Below are density of states near the Fermi level, degree of spin polarisation near the Fermi level, maximum atomic spin moment and mean nearest-neighbour distance of 8 crystals of space group R-3m. All values were calculated in VASP 6.6.1 with PBEsol.

```
crystal,DOS within 0.2 eV of the Fermi level (states/eV per atom),degree of spin polarisation (%),max. spin moment of an atom (μB),mean nearest-neighbour distance (Å)
LiNiO2,0.6,99.89,0.7,1.98
ErTaC2,1.5,87.13,2.7,2.28
PrZnPO,1.6,100.00,1.9,2.35
Fe3Ni,1.0,42.37,2.5,2.42
Mn2GaTlNi4,0.6,22.85,3.4,2.44
Co3Sn2,1.2,50.67,0.5,2.55
In2Fe3Mo3,1.0,0.37,2.1,2.58
MnMo,1.4,3.19,0.7,2.62
```

MnMo has the largest mean nearest-neighbour distance (2.62 Å), LiNiO2 the smallest mean nearest-neighbour distance (1.98 Å). In most cases a crystal with a larger mean nearest-neighbour distance has a lower degree of spin polarisation near the Fermi level. The trend does not hold for PrZnPO and LiNiO2. PrZnPO has the larger mean nearest-neighbour distance, 2.35 Å against 1.98 Å, but its degree of spin polarisation near the Fermi level is higher, 100.00 % against 99.89 %.